**Table of mean nearest-neighbour distance, ionisation energy and minimum direct gap for films with (11-20) faces**

The table lists the mean nearest-neighbour distance, ionisation energy and minimum direct gap of 6 films with (11-20) faces, calculated with r2SCAN in the unnamed code.

```
crystal,crystal structure,film,mean nearest-neighbour distance (Å),ionisation energy (eV),minimum direct gap (eV)
Ga2In2AsN3(11-20),R3m,7.1 Å,2.0106,5.122,0.6
In4AsP3(11-20),R3m,8.4 Å,2.5426,5.375,1.5
AlInSbAs(11-20),P3m1,4.3 Å,2.5054,5.557,2.0
Mg2ZnCdO4(11-20),P3m1,8.3 Å,1.9530,5.700,1.9
Ga4InP5(11-20),R3m,3.9 Å,2.3041,5.807,2.3
Zn3HgS4(11-20),P3m1,3.9 Å,2.2708,6.263,2.7
```

No clear link between ionisation energy and mean nearest-neighbour distance appears here. The mean nearest-neighbour distance ranges from 1.9530 Å for Mg2ZnCdO4(11-20) to 2.5426 Å for In4AsP3(11-20).